Calculated values (PBEsol, VASP) of the band gap, effective electron mass and density are listed for 7 crystals of space group Imm2. The mean atomic mass is not a calculated result. It follows from the formula. Band gaps from PBEsol usually come out smaller than the measured ones.

```
crystal	mean atomic mass (u)	band gap (eV)	electron mass (mₑ)	density (g/cm³)
LaSc3O6	37	3.6	1.68	4.974
Mg3SeS2	36	2.8	0.23	2.526
ZrHfSnPbO6	69	1.5	0.32	8.122
Si3Sn3N8	39	1.5	0.26	6.114
AlIn2P3	58	1.3	0.11	4.104
Zn5TeSe4	77	0.9	0.09	5.455
Al7As2P3N2	33	0.3	0.19	3.115
```

Crystals with a larger band gap mostly have a larger effective electron mass as well. Mg3SeS2 and ZrHfSnPbO6 go against this. Mg3SeS2 has the larger band gap (2.8 eV against 1.5 eV), yet its effective electron mass is smaller: 0.23 mₑ against 0.32 mₑ. LaSc3O6 has the largest band gap in the table, 3.6 eV, and Al7As2P3N2 the smallest, 0.3 eV.